Calculated minimum direct gaps of crystals of space group Amm2

The following table reports calculated minimum direct gaps for 11 crystals of space group Amm2, obtained with revPBE in GPAW. The crystal structures used in these calculations had been relaxed beforehand with PBEsol. The column for the mean atomic mass contains values derived from the chemical formulae, not from the calculations.

| crystal | mean atomic mass (u) | minimum direct gap (eV) |
|---|---|---|
| Sr2ScNbO6 | 40.9 | 1.7 |
| PbZrO3 | 69.3 | 3.0 |
| KNbO3 | 36.0 | 2.8 |
| Ba3HfPb2O9 | 76.6 | 0.5 |
| BaTiO3 | 46.6 | 2.5 |
| MgCd3Se2S2 | 72.9 | 1.3 |
| MgZn3Se2S2 | 55.3 | 1.9 |
| SnH5CI3N2 | 45.4 | 0.6 |
| SnH5CN2Cl3 | 22.5 | 1.6 |
| SnH5CBr3N2 | 33.6 | 0.9 |
| Ba3HfTi2O9 | 55.3 | 2.4 |

Among the crystals considered, PbZrO3 has the largest minimum direct gap (3.0 eV), whereas Ba3HfPb2O9 has the smallest minimum direct gap (0.5 eV). The mean atomic mass does not follow the minimum direct gap in any clear way across the table. A mean minimum direct gap of 1.0 eV is found for the 3 crystals that contain carbon, and one of 2.0 eV for all others. Not every crystal treated here is necessarily one that can be made, since calculations of this kind do not show this, and some exist only on paper.